Crystals that contain nickel compared by density of states near the Fermi level and degree of spin polarisation near the Fermi level

For a first look at crystals that contain nickel, the table shows the density of states near the Fermi level and degree of spin polarisation near the Fermi level of 8 of them, as calculated with LDA in CP2K 2026.2. Before these calculations, the crystal structures had been relaxed with a different method, PBEsol. One column is different from the rest: the mean atomic mass follows from the formula and is not a calculated result.

| crystal | structure | DOS within 0.2 eV of the Fermi level (states/eV per atom) | mean atomic mass (u) | degree of spin polarisation (%) |
|---|---|---|---|---|
| La2AlNiO6 | P4/mmm | 0.1 | 45.95 | 1 |
| La2TiNiO6 | P4/mmm | 0.2 | 48.04 | 4 |
| TiTlNi | P-62m | 0.9 | 103.65 | 7 |
| Y2NiSnO6 | P4/mmm | 0.2 | 45.12 | 15 |
| CoNiB | Fmmm | 0.8 | 42.81 | 25 |
| Fe3Ni | Cmmm | 0.9 | 56.56 | 31 |
| Fe4Ni | I4/m | 0.8 | 56.41 | 54 |
| Fe2Ni5 | C2/m | 1.0 | 57.88 | 69 |

There is a tendency here: a higher degree of spin polarisation near the Fermi level usually goes along with a higher density of states near the Fermi level. Here is one case that does not fit: the degree of spin polarisation near the Fermi level is 25 % for CoNiB and 7 % for TiTlNi, while the density of states near the Fermi level is 0.8 states/eV per atom for CoNiB and 0.9 states/eV per atom for TiTlNi, so CoNiB has the lower density of states near the Fermi level of the two. The degree of spin polarisation near the Fermi level runs from 1 % for La2AlNiO6 up to 69 % for Fe2Ni5. The 3 crystals that contain iron have a mean degree of spin polarisation near the Fermi level of 51 %. For the others, the mean is 10 %.